# Films that contain silicon and their calculated ionisation energy, minimum direct gap and electron affinity

For 9 films that contain silicon the table gives ionisation energy, minimum direct gap and electron affinity. The numbers were calculated with PBE, run in CP2K. The crystal structures were relaxed beforehand with LDA, a different method from the one used here.

```
crystal        crystal structure             film  ionisation energy (eV)  minimum direct gap (eV)  electron affinity (eV)
SiO2(001)               P4_12_12            6.9 Å                     7.9                      3.7                   4.209
Si2GeSn(100)                Pmma  8.0 Å, H-capped                     4.4                      0.6                   3.831
Mg4SiGe(101)              P4/mmm           14.5 Å                     3.2                      0.4                   2.893
ZrSiO4(110)             I4_1/amd            7.0 Å                     7.8                      4.4                   3.463
Si2GeN4(010)              P2_1/m            4.4 Å                     5.9                      0.8                   5.236
Si2GeC(11-20)               P3m1            3.4 Å                     4.8                      0.7                   4.198
Si3Ge2C(100)               I-4m2            3.6 Å                     4.4                      0.2                   4.250
MgSiO3(10-11)                R-3            7.8 Å                     5.4                      3.3                   2.078
TiSiO4(010)                 Cmmm            6.2 Å                     7.8                      1.4                   6.374
```

As the minimum direct gap goes up, the ionisation energy mostly goes up with it. Mg4SiGe(101) breaks this: its minimum direct gap is larger than that of Si3Ge2C(100), 0.4 eV against 0.2 eV, yet its ionisation energy is lower, 3.2 eV against 4.4 eV.